Films that contain tellurium: ionisation energy, band gap and electron affinity

For 9 films that contain tellurium, PBE+D3 calculations in SIESTA 5.4.2 yield the ionisation energy, band gap and electron affinity shown in the table. Before these runs, PBEsol relaxes each crystal structure.

```
crystal           crystal structure    film  ionisation energy (eV)  band gap (eV)  electron affinity (eV)
Hg2TeSe(11-20)                  R3m   9.0 Å                   5.008            0.9                   4.072
CdTe(10-10)                  P3_121  17.0 Å                   4.653            0.8                   3.857
ZnHgTeSe(11-20)                P3m1   6.5 Å                   5.498            1.7                   3.792
Hg5Te4S(100)                   Imm2   4.5 Å                   5.150            1.7                   3.420
MgCdTeS(11-20)                 P3m1   6.5 Å                   5.635            2.3                   3.369
Zn2TeSe(11-20)                  R3m   6.2 Å                   5.305            2.0                   3.343
MgZn2Cd2Te5(010)               Imm2   6.7 Å                   5.053            1.8                   3.259
Cd5Te4S(11-20)                  R3m   4.5 Å                   5.363            2.3                   3.053
Zn5Te4Se(100)                  Imm2   8.5 Å                   5.218            2.2                   2.977
```

In general, where the band gap is larger, the ionisation energy is higher too. Compare Zn5Te4Se(100) and ZnHgTeSe(11-20). The band gap of Zn5Te4Se(100) is larger, 2.2 eV against 1.7 eV, yet its ionisation energy of 5.218 eV is lower than the 5.498 eV of ZnHgTeSe(11-20). Splitting the table, the 3 crystals that contain sulfur give a mean ionisation energy of 5.383 eV, the remaining ones 5.122 eV.